Calculated outward shift of the neighbours, maximum shift of a host atom and defect formation energy of point defects in crystals that contain gallium

The table below collects the outward shift of the neighbours, maximum shift of a host atom and defect formation energy of 10 point defects in crystals that contain gallium, all of which were calculated with SevenNet-l3i5 in SevenNet.

| crystal | crystal structure | defect | mean outward shift of neighbours (Å) | max. shift of a host atom (Å) | defect formation energy (eV) |
|---|---|---|---|---|---|
| AlGa2In3N6 | Cm | Ga-on-In antisite (site 1 of 3), cell of 36 atoms | -0.16 | 0.16 | -1.257 |
| AlGa4As4P | R3m | P-on-As antisite (site 1 of 4), cell of 30 atoms | -0.08 | 0.09 | -0.254 |
| Ga2AsP | P-4m2 | P-on-As antisite, cell of 32 atoms | -0.08 | 0.08 | -0.122 |
| Al2Ga4InSb7 | R3m | In-on-Ga antisite (site 4 of 4), cell of 42 atoms | 0.14 | 0.15 | 0.022 |
| Al3GaSb4 | P-43m | Sb-on-Al antisite, cell of 32 atoms | 0.20 | 0.20 | 1.365 |
| Al2GaIn3Sb6 | P-4m2 | In vacancy (site 2 of 2), cell of 23 atoms | -0.33 | 0.34 | 1.390 |
| AlGa3P4 | P-4m2 | P-on-Ga antisite (site 2 of 2), cell of 32 atoms | -0.01 | 0.12 | 1.875 |
| Ga3AlAs4 | P3m1 | As vacancy (site 4 of 4), cell of 31 atoms | 0.04 | 0.06 | 2.551 |
| Al7GaN8 | Cm | Al vacancy (site 2 of 7), cell of 31 atoms | 0.50 | 0.90 | 8.553 |
| Na2AlGaO4 | Pc | Ga vacancy, cell of 31 atoms | 0.22 | 0.29 | 9.591 |

Within this set, the Al vacancy in Al7GaN8 has the largest outward shift of the neighbours, at 0.50 Å, whereas the In vacancy in Al2GaIn3Sb6 has the smallest outward shift of the neighbours, at -0.33 Å. On the whole, crystals with a larger outward shift of the neighbours also tend to have a higher defect formation energy, although the tendency is not without exceptions. An exception can be seen in the P-on-As antisite in AlGa4As4P compared with the In vacancy in Al2GaIn3Sb6, since the P-on-As antisite in AlGa4As4P has a larger outward shift of the neighbours (-0.08 Å as opposed to -0.33 Å) but a lower defect formation energy (-0.254 eV as opposed to 1.390 eV). Another case runs against the trend. Although the outward shift of the neighbours of the In-on-Ga antisite in Al2Ga4InSb7 is larger than that of the P-on-Ga antisite in AlGa3P4 (0.14 Å versus -0.01 Å), the defect formation energy of the In-on-Ga antisite in Al2Ga4InSb7 is lower, at 0.022 eV compared with 1.875 eV. Averaging the outward shift of the neighbours separately gives -0.12 Å for the 3 crystals that contain indium and 0.11 Å for the rest of the table. The defects considered here are neutral, and their energies refer to atoms exchanged with the pure elements.